Net spin moments per atom of crystals of space group R-3m

Calculated values of net spin moments per atom for 7 crystals of space group R-3m follow. Method: LDA (VWN), program: FLEUR. All geometries come from a prior relaxation with PBE. The mean atomic mass is derived from the composition alone, not from the calculations.

```
crystal,mean atomic mass (u),net moment per atom (μB)
KCrS2,39,0.75
La2Al3Fe,69,0.35
Sc2Al3Fe,38,0.22
Lu2Al3Fe,81,0.28
Y2Al3Fe,52,0.31
HfVGe2,94,0.00
NiO,37,0.00
```

Sorting by mean atomic mass gives no recognizable pattern in net spin moment per atom. Sc2Al3Fe 0.22 μB, Y2Al3Fe 0.31 μB, La2Al3Fe 0.35 μB. The net spin moment per atom increases at every step down the group.